Films with (100) faces and their surface energy and mean nearest-neighbour distance

This update covers 8 films with (100) faces, with the surface energy and mean nearest-neighbour distance of each calculated with MACE-MPA-0 in MACE.

| crystal | crystal structure | film | surface energy (J/m²) | mean nearest-neighbour distance (Å) |
|---|---|---|---|---|
| Ga2O3(100) | C2/m | 6.0 Å | 0.393 | 1.88 |
| Al2O3(100) | C2/m | 5.7 Å | 0.577 | 1.80 |
| LaNbSi2O8(100) | I-4m2 | 3.4 Å | 0.704 | 1.74 |
| Mg2AlAgS4(100) | I-42m | 5.7 Å | 0.796 | 2.29 |
| TiAgPd2(100) | Pmmn | 4.6 Å | 1.155 | 2.56 |
| GaAlN2(100) | Pca2_1 | 8.2 Å | 1.737 | 1.85 |
| AlCoPt(100) | I4mm | 4.1 Å | 1.847 | 2.42 |
| VPt3(100) | I4/mmm | 7.7 Å | 2.114 | 2.63 |

- On the whole, the mean nearest-neighbour distance follows the surface energy upward, although some crystals may not fit the trend.
- A case that breaks the pattern is LaNbSi2O8(100) next to Ga2O3(100). Its surface energy is higher, 0.704 J/m² compared with 0.393 J/m², and still its mean nearest-neighbour distance is smaller, 1.74 Å compared with 1.88 Å.
- Mg2AlAgS4(100) and GaAlN2(100) break the tendency too, since GaAlN2(100) reaches the higher surface energy (1.737 J/m² against 0.796 J/m²) but ends up with the smaller mean nearest-neighbour distance (1.85 Å against 2.29 Å).
- The mean nearest-neighbour distance ranges from 1.74 Å for LaNbSi2O8(100) up to 2.63 Å for VPt3(100).